# Table of effective hole mass and effective electron mass for crystals that contain tin

Calculated values of effective hole mass and effective electron mass are given below for 14 crystals that contain tin. All were obtained with PBE in GPAW. The crystal structures had been relaxed beforehand with PBEsol.

| crystal | structure | hole mass (mₑ) | electron mass (mₑ) |
|---|---|---|---|
| ZrSnPb2O6 | P4mm | 0.7 | 0.35 |
| Sn3PbF8 | Pm-3m | 3.0 | 0.67 |
| SiGeSn2O8 | Cmm2 | 1.6 | 0.22 |
| TiSnSe4 | P222_1 | 1.1 | 0.42 |
| BaTi2SnO6 | Amm2 | 1.0 | 1.04 |
| TiGe2SnO6 | P4mm | 0.8 | 0.48 |
| SnO2 | P4_2/nmc | 1.1 | 0.15 |
| Si2GeSnO8 | Pmmm | 1.4 | 0.30 |
| SnPb3F8 | Pm-3m | 2.3 | 0.68 |
| SiGeSn2O8 | Pmmm | 1.7 | 0.22 |
| ZnSnO3 | R-3 | 2.6 | 0.20 |
| HfGeSn2O8 | Pmmm | 1.9 | 0.23 |
| Zr2GeSnO8 | I-42m | 2.0 | 0.45 |
| Si5SnC6 | R3 | 0.6 | 0.39 |

The effective electron mass is largest for BaTi2SnO6, with 1.04 mₑ, and smallest for SnO2, with 0.15 mₑ. A clear connection between the effective hole mass and the effective electron mass is not apparent in these data. The 3 crystals that contain titanium have a mean effective electron mass of 0.65 mₑ, the others one of 0.35 mₑ.